### Crystals that contain zinc, volume per atom and formation energy from calculation

For 7 crystals that contain zinc, volume per atom and formation energy were computed at the SevenNet-l3i5 level using SevenNet 0.13.0 and are summarized in the table.

```json
[
  {"crystal": "Zn2HgTe2Se (P3m1)", "volume per atom (Å³)": 29.93, "formation energy (eV/atom)": -0.39},
  {"crystal": "ZnGeAs2 (R3m)", "volume per atom (Å³)": 23.75, "formation energy (eV/atom)": -0.12},
  {"crystal": "Zn3Al2S6 (R3)", "volume per atom (Å³)": 21.33, "formation energy (eV/atom)": -0.93},
  {"crystal": "Mg2Zn2Cd2S5O (Cm)", "volume per atom (Å³)": 21.14, "formation energy (eV/atom)": -1.03},
  {"crystal": "MgZnNi (Imma)", "volume per atom (Å³)": 14.59, "formation energy (eV/atom)": -0.30},
  {"crystal": "Zn2CuO3 (C2)", "volume per atom (Å³)": 12.20, "formation energy (eV/atom)": -1.04},
  {"crystal": "Mg2ZnCdO4 (C2/m)", "volume per atom (Å³)": 10.79, "formation energy (eV/atom)": -1.89}
]
```

Crystals with a higher formation energy tend to have a larger volume per atom. For MgZnNi and Zn3Al2S6 the trend does not hold: MgZnNi has the higher formation energy (−0.30 eV/atom, −0.93 eV/atom for Zn3Al2S6), and its volume per atom of 14.59 Å³ is smaller than the 21.33 Å³ of Zn3Al2S6. Mean volume per atom: 14.71 Å³ for the 3 crystals that contain oxygen, 22.40 Å³ for the rest. Such calculations give no indication of whether every crystal here can be made. Some are hypothetical.